Here are calculated Debye temperature, shear modulus and longitudinal speed of sound for 16 crystals of four elements. The calculations were done with PET-OMat-S in UPET.

```
crystal      structure  elastic Debye temperature (K)  shear modulus (GPa)  longitudinal speed of sound (km/s)
Ti2NbMoC4          R3m                          766.8               169.48                                 8.8
Zr2TiMoN4         P3m1                          637.9               131.23                                 7.7
VMo4Si2Ge       I4/mcm                          501.3               109.66                                 6.7
TiTaCrN3         P-3m1                          553.0               115.92                                 6.6
Sc3Al3Ga2Ni      P-62m                          500.5                68.43                                 6.5
Ba2HfTiO6         P4mm                          488.2                89.79                                 6.1
LaEuV2O8         I-4m2                          377.8                37.25                                 5.6
TaVFe2O8          Amm2                          418.3                44.32                                 5.3
TiNbMo2O10        P4mm                          406.2                36.09                                 5.2
Pd4Ir4Si7Ge         Pm                          363.3                73.24                                 5.2
PtRuSiGe            Pm                          357.7                76.86                                 5.1
Na2CoPbO4         C2/m                          408.4                51.25                                 5.0
Fe2Ni2Ir5Si     P4/mmm                          373.9               109.16                                 4.8
AlGaIn2Sb4         R3m                          211.2                21.16                                 3.7
CuAg3Pd2Sn2       Amm2                          202.5                24.26                                 3.7
Y3Au3SeS5           R3                          162.5                12.11                                 3.2
```

- The highest longitudinal speed of sound in the table belongs to Ti2NbMoC4 (8.8 km/s), the lowest to Y3Au3SeS5 (3.2 km/s).
- I see a general tendency for a higher longitudinal speed of sound to go with a higher Debye temperature.
- One exception is Pd4Ir4Si7Ge: its longitudinal speed of sound is higher than that of Na2CoPbO4 (5.2 km/s against 5.0 km/s), yet its Debye temperature is lower (363.3 K against 408.4 K).
- Averaged over the 4 crystals that contain molybdenum, the longitudinal speed of sound is 7.1 km/s, against 5.1 km/s for the rest.